Calculation record: longitudinal speed of sound, mean nearest-neighbour distance and birefringence of crystals that contain fluorine

The table lists the calculated longitudinal speed of sound, mean nearest-neighbour distance and birefringence of 8 crystals that contain fluorine. All values were obtained with PBE in VASP.

| crystal | structure | longitudinal speed of sound (km/s) | mean nearest-neighbour distance (Å) | birefringence, extraordinary less ordinary index |
|---|---|---|---|---|
| CsF | rock salt | 2.8 | 3.058 | 0.0000 |
| RbF | P6_3/mmc | 3.0 | 2.775 | 0.0183 |
| Ag2ClF | P4/mmm | 3.0 | 2.563 | 0.0671 |
| Sr3PbF8 | Pm-3m | 4.6 | 2.547 | 0.0000 |
| CsCaF3 | cubic perovskite | 4.6 | 2.482 | 0.0000 |
| Sr3CdF8 | Pm-3m | 4.9 | 2.459 | 0.0000 |
| Na2LiAlF6 | Fm-3m | 6.0 | 2.014 | 0.0000 |
| YSc2F9 | P-3m1 | 7.0 | 2.047 | 0.0000 |

In the table, the mean nearest-neighbour distance of CsF (3.058 Å) is the largest, and that of Na2LiAlF6 (2.014 Å) the smallest. The longitudinal speed of sound and the mean nearest-neighbour distance tend to move in opposite directions: where the longitudinal speed of sound is higher, the mean nearest-neighbour distance is mostly smaller. The tendency does not hold for YSc2F9 compared with Na2LiAlF6. Although the longitudinal speed of sound of YSc2F9 is higher, at 7.0 km/s against 6.0 km/s, its mean nearest-neighbour distance of 2.047 Å is larger than the 2.014 Å of Na2LiAlF6.